Results for crystals of space group C2/m: densities of states near the Fermi level

For 8 crystals of space group C2/m, the densities of states near the Fermi level were calculated with PBE using GPAW 26.7.0. The results are tabulated below. All structures were taken from prior relaxations with PBE+D3(BJ). Unlike the other columns, the mean atomic mass came from the formula rather than from the calculations.

```
crystal    DOS within 0.2 eV of the Fermi level (states/eV per atom)  mean atomic mass (u)
VSn2Se4S2                                                       0.57                    74
VSn2S6                                                          0.42                    53
TiSn2Se6                                                        0.29                    84
YCI                                                             0.29                    76
YCBr                                                            0.28                    60
NbSn2Se6                                                        0.26                    89
In4Te3S3                                                        0.17                    94
PtSnSe4                                                         0.13                   105
```

The mean atomic mass mostly fell as the density of states near the Fermi level rose across the table. TiSn2Se6 and YCBr went against this tendency. TiSn2Se6 had the higher density of states near the Fermi level (0.29 states/eV per atom against 0.28 states/eV per atom), yet its mean atomic mass (84 u) was higher than that of YCBr (60 u). The density of states near the Fermi level was highest for VSn2Se4S2, with 0.57 states/eV per atom, and lowest for PtSnSe4, with 0.13 states/eV per atom.